Calculations with PBEsol in GPAW 26.7.0 supplied the density, effective hole mass and lattice parameter a shown here for 11 crystals of space group I-4 that contain sulfur.

```
crystal    density (g/cm³)  hole mass (mₑ)   a (Å)
Al2CuAgS4              3.8            0.74  5.4315
TiSnS4                 3.2            0.77  5.4484
Ga2HgS4                4.9            0.38  5.5298
SnPbS4                 4.6            0.42  5.5454
Li2ZnSnS4              3.2            0.54  5.6272
Ga2AgAuS4              5.6            0.17  5.6399
MgAg2GeS4              4.2            0.55  5.6527
Ga4Ge2SeS              4.8            0.12  5.6684
ZnAg2SnS4              4.9            0.19  5.7178
Li2GePbS4              3.7            0.94  5.7584
YPS4                   3.1            0.56  6.1799
```

Values of effective hole mass range from 0.12 mₑ for Ga4Ge2SeS up to 0.94 mₑ for Li2GePbS4. Effective hole mass and density tend to move in opposite directions here: where the effective hole mass is larger, the density is usually lower.

For Li2GePbS4 (effective hole mass 0.94 mₑ, density 3.7 g/cm³) and YPS4 (effective hole mass 0.56 mₑ, density 3.1 g/cm³), the tendency fails: the larger effective hole mass belongs to Li2GePbS4, yet its density is higher. Similar effective hole mass need not mean similar density: Li2ZnSnS4 (0.54 mₑ, 3.2 g/cm³) and MgAg2GeS4 (0.55 mₑ, 4.2 g/cm³) show this.